For 19 point defects in crystals that contain gallium we calculated the distance to the site's neighbours and change in volume per atom with SevenNet-l3i5+D3(BJ) in SevenNet, and the table collects those values.

```json
[
  {"crystal": "GaIn3N4", "crystal structure": "Pm", "defect": "12.5% Si", "mean distance to neighbours (Å)": 2.3885, "change in volume (%)": 7.446},
  {"crystal": "Ga4GeO8", "crystal structure": "C2/m", "defect": "Cd-doped, cell of 26 atoms", "mean distance to neighbours (Å)": 2.2281, "change in volume (%)": 4.378},
  {"crystal": "Ga3InSe3S", "crystal structure": "P3m1", "defect": "16.7% Cd", "mean distance to neighbours (Å)": 2.6168, "change in volume (%)": 3.224},
  {"crystal": "Ga3InSe4", "crystal structure": "P3m1", "defect": "Pb-doped, cell of 32 atoms", "mean distance to neighbours (Å)": 2.7698, "change in volume (%)": 1.879},
  {"crystal": "Sc2Ga2InN5", "crystal structure": "R3m", "defect": "Sn-doped, cell of 40 atoms", "mean distance to neighbours (Å)": 2.2124, "change in volume (%)": 1.591},
  {"crystal": "GaIn3Se2S2", "crystal structure": "P3m1", "defect": "Br-doped, cell of 32 atoms", "mean distance to neighbours (Å)": 2.8248, "change in volume (%)": 1.415},
  {"crystal": "Ga8Se5S3", "crystal structure": "Cm", "defect": "Br-doped, cell of 32 atoms", "mean distance to neighbours (Å)": 2.6526, "change in volume (%)": 1.349},
  {"crystal": "ScAl2Ga3N6", "crystal structure": "Cm", "defect": "16.7% C", "mean distance to neighbours (Å)": 2.0153, "change in volume (%)": 1.174},
  {"crystal": "AlGaO3", "crystal structure": "Cm", "defect": "8.33% N", "mean distance to neighbours (Å)": 1.9281, "change in volume (%)": 0.443},
  {"crystal": "GaAl3N4", "crystal structure": "Pm-3m", "defect": "C-doped, cell of 32 atoms", "mean distance to neighbours (Å)": 2.0241, "change in volume (%)": 0.234},
  {"crystal": "YSc4GaN6", "crystal structure": "P2/m", "defect": "O-doped, cell of 24 atoms", "mean distance to neighbours (Å)": 2.2771, "change in volume (%)": 0.164},
  {"crystal": "GaIn3Se3S", "crystal structure": "P3m1", "defect": "8.33% Sb, −1.5% biaxial strain in the (0001) plane", "mean distance to neighbours (Å)": 2.6435, "change in volume (%)": 0.047},
  {"crystal": "Ga3InSeS3", "crystal structure": "P3m1", "defect": "P-doped, cell of 32 atoms", "mean distance to neighbours (Å)": 2.3041, "change in volume (%)": 0.010},
  {"crystal": "Ga2In2TeSe3", "crystal structure": "P3m1", "defect": "Bi-doped, cell of 32 atoms", "mean distance to neighbours (Å)": 2.7553, "change in volume (%)": -0.034},
  {"crystal": "Al3Ga2InP6", "crystal structure": "Cm", "defect": "Zn-doped, cell of 36 atoms", "mean distance to neighbours (Å)": 2.3657, "change in volume (%)": -0.121},
  {"crystal": "AlGa5P6", "crystal structure": "P3m1", "defect": "Zn-doped, cell of 48 atoms", "mean distance to neighbours (Å)": 2.3476, "change in volume (%)": -0.160},
  {"crystal": "GaAgSeS", "crystal structure": "P-4", "defect": "Zn-doped, cell of 32 atoms", "mean distance to neighbours (Å)": 2.3199, "change in volume (%)": -0.230},
  {"crystal": "Ga3InTeSe3", "crystal structure": "P3m1", "defect": "Br-doped, −0.75% biaxial strain in the (0001) plane, cell of 32 atoms", "mean distance to neighbours (Å)": 2.6745, "change in volume (%)": -0.239},
  {"crystal": "Ga3InTe2Se2", "crystal structure": "P3m1", "defect": "25% As", "mean distance to neighbours (Å)": 2.4579, "change in volume (%)": -0.384}
]
```

The change in volume per atom spans from -0.384 % for Ga3InTe2Se2 with 25% As up to 7.446 % for GaIn3N4 with 12.5% Si. Distance to the site's neighbours and change in volume per atom don't seem to be connected in any clear way for these crystals. Compare GaIn3N4 with 12.5% Si and Zn-doped Al3Ga2InP6. Their distance to the site's neighbours is nearly the same, 2.3885 Å and 2.3657 Å, but their change in volume per atom differs clearly, 7.446 % against -0.121 %.